The Poisson's ratio, bulk modulus, density and shear modulus of crystals that contain bismuth

Here are 9 crystals that contain bismuth, each with its Poisson's ratio, bulk modulus, density and shear modulus. None of these numbers is measured. They come from r2SCAN+D3(BJ) calculations that I ran in the unnamed code.

| crystal | structure | Poisson's ratio | bulk modulus (GPa) | density (g/cm³) | shear modulus (GPa) |
|---|---|---|---|---|---|
| BiTeS2 | C2 | 0.32 | 20 | 5.55 | 8.4 |
| BiSb3Se4S2 | Pm | 0.22 | 24 | 5.88 | 16.4 |
| Hg3BiSbS2Cl8 | Cm | 0.33 | 29 | 5.33 | 11.3 |
| Bi3SbSe4S2 | Pm | 0.24 | 32 | 6.79 | 20.2 |
| Bi2Se3 | R3m | 0.27 | 33 | 7.42 | 18.1 |
| BiSbSe2S | P2/m | 0.24 | 35 | 6.39 | 21.3 |
| Bi2Sb2S3 | R-3m | 0.26 | 35 | 6.51 | 20.8 |
| MgCuBi | half-Heusler | 0.27 | 68 | 7.85 | 36.4 |
| LuBiS2O | P4/nmm | 0.31 | 74 | 7.44 | 31.3 |

Crystals with a higher density mostly turn out to have a higher shear modulus as well. The tendency does not hold for Bi2Se3 compared with BiSbSe2S. Although the density of Bi2Se3 is higher (7.42 g/cm³ against 6.39 g/cm³), its shear modulus, 18.1 GPa, is lower than the 21.3 GPa of BiSbSe2S.

Of all the crystals in the table, MgCuBi has the highest density, 7.85 g/cm³. The lowest density, 5.33 g/cm³, belongs to Hg3BiSbS2Cl8. On average, the density is 6.18 g/cm³ for the 5 crystals that contain antimony and 7.06 g/cm³ for the rest. The density barely separates Bi2Se3 (7.42 g/cm³) from LuBiS2O (7.44 g/cm³). The shear modulus does, at 18.1 GPa against 31.3 GPa.